## Comparing mean nearest-neighbour distance, formation energy and density in crystals with the fluorite structure that contain tin

This table collects calculated values for 8 crystals with the fluorite structure that contain tin. The properties shown are mean nearest-neighbour distance, formation energy and density, and every value comes from PBEsol calculations in the unnamed plane-wave code.

| crystal | mean nearest-neighbour distance (Å) | formation energy (eV/atom) | density (g/cm³) |
|---|---|---|---|
| AgSn2 | 2.8916 | 0.000 | 7.70 |
| PtSn2 | 2.7963 | -0.486 | 10.67 |
| AuSn2 | 2.8918 | -0.149 | 9.69 |
| GaSn2 | 2.9417 | 0.077 | 6.51 |
| IrSn2 | 2.7487 | -0.310 | 11.16 |
| SnO2 | 2.2016 | -1.514 | 7.62 |
| CuSn2 | 2.7670 | -0.007 | 7.66 |
| HgSn2 | 3.0130 | 0.073 | 8.64 |

The mean nearest-neighbour distance spans a range from 2.2016 Å for SnO2 up to 3.0130 Å for HgSn2. These are the smallest and largest values in the table. There is a tendency in the table: where the mean nearest-neighbour distance is larger, the formation energy is usually higher as well. It is a tendency, not a strict law, so some crystals may not follow it. PtSn2 does not follow this pattern. Its mean nearest-neighbour distance of 2.7963 Å is larger than the 2.7487 Å of IrSn2, yet its formation energy, -0.486 eV/atom, is lower than that of IrSn2 (-0.310 eV/atom). Consider the series CuSn2 2.7670 Å, AgSn2 2.8916 Å, AuSn2 2.8918 Å. Only one element changes here, each time to the next one down the same group, and the mean nearest-neighbour distance goes up at each step.